Volume per atom, formation energy and density across crystals that contain copper

We calculate the volume per atom, formation energy and density of 14 crystals that contain copper with PET-OMat-S, using UPET, and collect the results below.

<table>
<tr><th>crystal</th><th>volume per atom (Å³)</th><th>formation energy (eV/atom)</th><th>density (g/cm³)</th></tr>
<tr><td>Co3Cu (I4/mmm)</td><td>11.1</td><td>0.1144</td><td>8.990</td></tr>
<tr><td>In2Cu2AgAu (P-6m2)</td><td>18.0</td><td>0.0706</td><td>10.175</td></tr>
<tr><td>Cu3Sn (Fm-3m)</td><td>14.5</td><td>0.0559</td><td>8.831</td></tr>
<tr><td>CuRh3 (Pmmm)</td><td>13.6</td><td>0.0506</td><td>11.386</td></tr>
<tr><td>Cd4CuAg7 (P-3m1)</td><td>19.4</td><td>0.0363</td><td>9.030</td></tr>
<tr><td>In2CuAg3Sn2 (Pm)</td><td>21.5</td><td>0.0226</td><td>8.232</td></tr>
<tr><td>Ni2Cu3Au4Sn3 (P3m1)</td><td>17.4</td><td>0.0094</td><td>11.540</td></tr>
<tr><td>Cu5AgSn6 (R-3)</td><td>20.3</td><td>−0.0019</td><td>7.765</td></tr>
<tr><td>Ta2AlCu (P4/mmm)</td><td>15.9</td><td>−0.0785</td><td>11.824</td></tr>
<tr><td>Sc2V2CuPt (P4/mmm)</td><td>16.7</td><td>−0.1285</td><td>7.448</td></tr>
<tr><td>Al4CuRu (P4/nmm)</td><td>16.5</td><td>−0.2468</td><td>4.565</td></tr>
<tr><td>ZnCuAgSnSe4 (C2)</td><td>25.5</td><td>−0.3773</td><td>5.466</td></tr>
<tr><td>CdCu2SiS4 (Aem2)</td><td>20.0</td><td>−0.3979</td><td>4.105</td></tr>
<tr><td>Al5Cu2Ru3 (P2/m)</td><td>13.4</td><td>−0.5672</td><td>6.995</td></tr>
</table>

The formation energy and the density mostly increase together across the table. Cu3Sn and Ta2AlCu go the other way. Cu3Sn has the higher formation energy, 0.0559 eV/atom against −0.0785 eV/atom, and still its density is lower, 8.831 g/cm³ against 11.824 g/cm³. The density ranges from 4.105 g/cm³ for CdCu2SiS4 up to 11.824 g/cm³ for Ta2AlCu.